### Density of states near the Fermi level, volume per atom and formation energy of crystals that contain zinc

We calculate the density of states near the Fermi level, volume per atom and formation energy of 9 crystals that contain zinc with optB88-vdW in SIESTA and collect the values in the table below.

```
crystal     structure  DOS within 0.2 eV of the Fermi level (states/eV per atom)  volume per atom (Å³)  formation energy (eV/atom)
Zn4SbAs          P4mm                                                        0.3                  18.9                       0.158
LiScZn4Ge4       P4mm                                                        0.3                  18.8                      −0.095
ZnFeNi2          Pmmm                                                        0.7                  11.5                      −0.169
Na6ZnGe2         C2/m                                                        0.1                  25.0                      −0.170
Zn3SnO          Pm-3m                                                        0.4                  16.0                      −0.221
LiLaZn4Ge4       P4mm                                                        0.2                  20.0                      −0.245
SrZn5          P6/mmm                                                        0.4                  18.2                      −0.272
CaZn5          P6/mmm                                                        0.3                  16.9                      −0.295
LaZn5          P6/mmm                                                        0.4                  17.7                      −0.333
```

ZnFeNi2 shows the smallest volume per atom, 11.5 Å³, and Na6ZnGe2 the largest, 25.0 Å³. The table shows a tendency for the density of states near the Fermi level to decrease as the volume per atom increases.

SrZn5 breaks the pattern relative to CaZn5. Its volume per atom is larger (18.2 Å³ against 16.9 Å³), and still its density of states near the Fermi level is higher (0.4 states/eV per atom against 0.3 states/eV per atom). The 3 crystals that contain germanium have a mean volume per atom of 21.3 Å³, the others one of 16.5 Å³.